Below are 9 crystals that contain aluminium with their shear modulus and Poisson's ratio. Each value was computed in the unnamed code at the r2SCAN+D3(BJ) level.

```
crystal    structure  shear modulus (GPa)  Poisson's ratio
GaAlN2          R-3m               196.70           0.2044
Sc2AlN3         Immm               169.39           0.2048
YSc2AlN4      I4/mmm               148.22           0.2116
Al2O3            R-3               144.27           0.2255
AlGa2N3       Cmc2_1               120.30           0.2553
Ba2TaAlO6      Fm-3m               109.36           0.2499
La2AlGaO6       C2/m                60.08           0.3624
AlInSbAs        P3m1                29.95           0.2817
Al2TeSe          R3m                17.00           0.2401
```

In most cases, where the shear modulus is higher, the Poisson's ratio is lower. Compare AlGa2N3 and Al2TeSe. AlGa2N3 has the higher shear modulus, 120.30 GPa against 17.00 GPa. Its Poisson's ratio, 0.2553, is still higher than the 0.2401 of Al2TeSe. The 4 crystals that contain nitrogen have a mean Poisson's ratio of 0.2190. The rest average 0.2719. The Poisson's ratio spans from 0.2044 for GaAlN2 to 0.3624 for La2AlGaO6.